For 14 point defects in crystals that contain phosphorus, the maximum shift of a host atom and defect formation energy were calculated with PET-MAD-S 1.6. The program used was UPET 0.3.1. The table below shows the results.

```
crystal,crystal structure,defect,max. shift of a host atom (Å),defect formation energy (eV)
Al3In2P5,R3m,"Al-on-In antisite (site 1 of 2), cell of 30 atoms",0.155,-0.869
GaIn2As2P,P3m1,"As interstitial, cell of 25 atoms",0.958,2.485
Al5GaSb3P3,Cm,"Al vacancy (site 3 of 5), cell of 23 atoms",0.516,2.269
In8As5P3,Pm,"As vacancy (site 2 of 5), cell of 31 atoms",0.654,2.729
In5Sb2P3,R3m,"P vacancy (site 3 of 3), cell of 29 atoms",0.527,2.727
Ga3InAsP3,Cm,"In interstitial, cell of 33 atoms",1.552,3.985
SrSnP,P4/nmm,"P vacancy, cell of 23 atoms",0.258,1.330
CaAg2P2,I4/mmm,"Ag vacancy, cell of 24 atoms",0.135,-0.227
WP,WC type,"W vacancy, cell of 35 atoms",0.083,-0.491
Sc7P3,P6_3mc,"Sc vacancy (site 1 of 3), cell of 39 atoms",0.356,2.536
Ca2Be4As3P,Cm,"P vacancy, cell of 49 atoms",0.370,3.970
Al3InPN3,Cm,"In-on-Al antisite (site 1 of 3), cell of 24 atoms",0.247,2.022
AlInSbP,R3m,"Sb-on-P antisite, cell of 28 atoms",0.293,0.752
Ga2PN,R3m,"P-on-N antisite, cell of 28 atoms",0.302,-0.520
```

Of all crystals in the table, the In interstitial in Ga3InAsP3 has the highest defect formation energy and the Al-on-In antisite in Al3In2P5 the lowest. Crystals with a larger maximum shift of a host atom mostly have a higher defect formation energy as well. This is a tendency, not a strict rule. The tendency does not hold for the As interstitial in GaIn2As2P and the P vacancy in Ca2Be4As3P. For the As interstitial in GaIn2As2P, the maximum shift of a host atom is 0.958 Å and the defect formation energy is 2.485 eV. For the P vacancy in Ca2Be4As3P, they are 0.370 Å and 3.970 eV. So the As interstitial in GaIn2As2P has the larger maximum shift of a host atom but the lower defect formation energy. The P-on-N antisite in Ga2PN and the In-on-Al antisite in Al3InPN3 break the tendency too. The maximum shift of a host atom of the P-on-N antisite in Ga2PN is larger, at 0.302 Å compared with 0.247 Å for the In-on-Al antisite in Al3InPN3, but its defect formation energy is lower, at -0.520 eV compared with 2.022 eV. The 4 crystals that contain arsenic have a mean defect formation energy of 3.292 eV. The mean for the other crystals is 0.953 eV. All defects here carry no charge. Their energies refer to atoms exchanged with the pure elements.